## Young's modulus and effective hole mass of crystals that contain selenium

Using the unnamed code with LDA, we computed the Young's modulus and effective hole mass of 9 crystals that contain selenium, and the table reports the results.

```
crystal             Young's modulus (GPa)  hole mass (mₑ)
Sc2SeO2 (I-4m2)                     81.60           1.319
Ba4SeS7 (P1)                        36.43           1.296
Ba4Se3S5 (P1)                       35.13           1.258
SrSeS (Cc)                          53.16           1.090
Mg4ZnCdSe6 (P3m1)                   44.81           0.441
Mg3Zn2CdSe6 (P3m1)                  48.87           0.418
GaInSeS (R3m)                       49.59           0.199
Zn2Cd4Te4SeS (C2)                   49.25           0.139
ZnCd3Te2Se2 (Cmm2)                  48.45           0.127
```

The values of the effective hole mass span a range between ZnCd3Te2Se2, at 0.127 mₑ, and Sc2SeO2, at 1.319 mₑ. Within this table, the effective hole mass and the Young's modulus show no clear relation. Averaged over the 4 crystals that contain cadmium, the effective hole mass is 0.281 mₑ. For the remaining crystals, the average is 1.032 mₑ.